Below you will find 8 films with (001) faces, together with their density of states near the Fermi level and work function. These numbers were calculated using CP2K and rev-vdW-DF2. These calculations start from crystal structures that had been relaxed with another method, namely PBE.

| crystal | crystal structure | film | DOS within 0.2 eV of the Fermi level (states/eV per atom) | work function (eV) |
|---|---|---|---|---|
| TiSi(001) | Pnma | 10.0 Å | 0.86 | 4.1 |
| TiPt8(001) | I4/mmm | 7.9 Å | 1.03 | 5.4 |
| Ta2NbSi6(001) | C222 | 6.6 Å | 0.86 | 4.6 |
| Nb(001) | bcc | 6.6 Å | 1.86 | 3.8 |
| PtW(001) | Pmma | 5.0 Å | 0.78 | 5.3 |
| IrRu(001) | Pmmn | 9.5 Å | 1.41 | 5.1 |
| PdGe(001) | Pnma | 12.7 Å | 0.49 | 4.6 |
| PdSe2(001) | Pa-3 | 12.5 Å | 0.45 | 5.1 |

There is no clear link between the density of states near the Fermi level and the work function among these crystals. The density of states near the Fermi level ranges from 0.45 states/eV per atom for PdSe2(001) up to 1.86 states/eV per atom for Nb(001).